Computed defect formation energy and maximum shift of a host atom for aluminium vacancies in crystals that contain molybdenum

The table below lists the defect formation energy and maximum shift of a host atom of 7 aluminium vacancies in crystals that contain molybdenum, calculated with r2SCAN in VASP 6.6.1.

```
crystal      crystal structure                                                      defect  defect formation energy (eV)  max. shift of a host atom (Å)
AlWMo2                 Heusler                                Al vacancy, cell of 31 atoms                          3.27                          0.187
NbAl10Mo                  P312                  Al vacancy (site 3 of 5), cell of 35 atoms                          2.04                          0.148
TaNb2Al12Mo               Pmmm                  Al vacancy (site 6 of 6), cell of 31 atoms                          2.26                          0.133
Al10WMo                   P312                  Al vacancy (site 2 of 5), cell of 35 atoms                          2.07                          0.129
Al5Mo                   P6_322                  Al vacancy (site 3 of 3), cell of 35 atoms                          2.23                          0.127
TiAl6Mo                   C2/m  Al vacancy (next to 8 Al, 2 Mo and 2 Ti), cell of 23 atoms                          1.92                          0.097
Ti3Al8Mo                  Imm2                  Al vacancy (site 1 of 8), cell of 23 atoms                          1.94                          0.090
```

The highest defect formation energy belongs to the Al vacancy in AlWMo2 (3.27 eV), the lowest to the Al vacancy in TiAl6Mo (1.92 eV). There is a general tendency for the defect formation energy to be higher when the maximum shift of a host atom is larger. Against this tendency, the defect formation energy of the Al vacancy in NbAl10Mo is lower than that of the Al vacancy in Al5Mo, 2.04 eV as opposed to 2.23 eV, even though the Al vacancy in NbAl10Mo has the larger maximum shift of a host atom of the two (0.148 Å as opposed to 0.127 Å).

All defects considered are neutral. Their energies are given for atoms exchanged with the pure elements.